## Table of formation energy and band gap for crystals that contain sodium

Below are formation energy and band gap of 10 crystals that contain sodium. We calculated them with VASP at the r2SCAN level. Mean atomic masses were not calculated. They were taken from the formulas.

```
crystal           structure  formation energy (eV/atom)  band gap (eV)  mean atomic mass (u)
Cs2NaLaBr4Cl2        I4/mmm                      -2.316            4.8                  81.8
KNa2AsO4              I-42m                      -1.920            4.4                  28.0
NaLaSn2O6            P4/mmm                      -2.357            2.5                  49.5
NaLuSeS              I4_1md                      -1.968            2.3                  77.2
K4Na4I3ClO2            Amm2                      -1.539            1.9                  49.8
Na2O                 rutile                      -1.337            1.6                  20.7
NaAlGe         half-Heusler                      -0.117            0.6                  40.9
Na2Hf3Cl8               R3m                      -1.744            0.5                  66.5
Na2InSn               F-43m                      -0.178            0.0                  69.9
NaAgO          half-Heusler                      -0.651            0.0                  49.0
```

In this table, the formation energy tends to drop as the band gap rises. Na2O and Na2Hf3Cl8 go against this tendency. Na2O has the larger band gap (1.6 eV against 0.5 eV), but its formation energy is higher (-1.337 eV/atom against -1.744 eV/atom). The tendency also fails for NaAlGe and NaAgO. NaAlGe has a larger band gap than NaAgO (0.6 eV vs. 0.0 eV). Its formation energy, however, is higher than that of NaAgO (-0.117 eV/atom vs. -0.651 eV/atom).